Here we collect 10 films with (100) faces together with their mean nearest-neighbour distance and density of states near the Fermi level. Every value was calculated with r2SCAN+SOC, using the unnamed code.

```
crystal        crystal structure                    film  mean nearest-neighbour distance (Å)  DOS within 0.2 eV of the Fermi level (states/eV per atom)
YScSb(100)                P4/nmm                   8.6 Å                               3.0523                                                      1.136
Hf2In5(100)               P4/mbm                  15.3 Å                               2.9877                                                      0.669
LaMg2Zn2(100)             I4/mmm                   6.5 Å                               2.7407                                                      0.757
BaAg2Ge2(100)             I4/mmm                   6.8 Å                               2.7296                                                      0.418
RuSn2(100)                I4/mcm                  12.7 Å                               2.6913                                                      0.690
Zr2TaGe2(100)             P4/mbm                  10.4 Å                               2.6780                                                      0.748
Zr2WSi2(100)              P4/mbm                  13.3 Å                               2.5732                                                      0.624
ZnGaCuIr(100)              I-4m2                   3.8 Å                               2.4734                                                      0.373
YCu2Si2(100)              I4/mmm                   7.9 Å                               2.4587                                                      0.383
Ir2SeO3(100)                   –  9 Å, Se at the surface                               2.0170                                                      0.591
```

Crystals with a larger mean nearest-neighbour distance mostly have a higher density of states near the Fermi level as well. Hf2In5(100) and Zr2TaGe2(100) go against this. Although Hf2In5(100) has the larger mean nearest-neighbour distance of the two (2.9877 Å and 2.6780 Å), its density of states near the Fermi level of 0.669 states/eV per atom is lower than the 0.748 states/eV per atom of Zr2TaGe2(100).

The density of states near the Fermi level is highest for YScSb(100), at 1.136 states/eV per atom, and lowest for ZnGaCuIr(100), at 0.373 states/eV per atom. A similar mean nearest-neighbour distance does not guarantee a similar density of states near the Fermi level. LaMg2Zn2(100) has 2.7407 Å and BaAg2Ge2(100) has 2.7296 Å, but their densities of states near the Fermi level are 0.757 states/eV per atom and 0.418 states/eV per atom.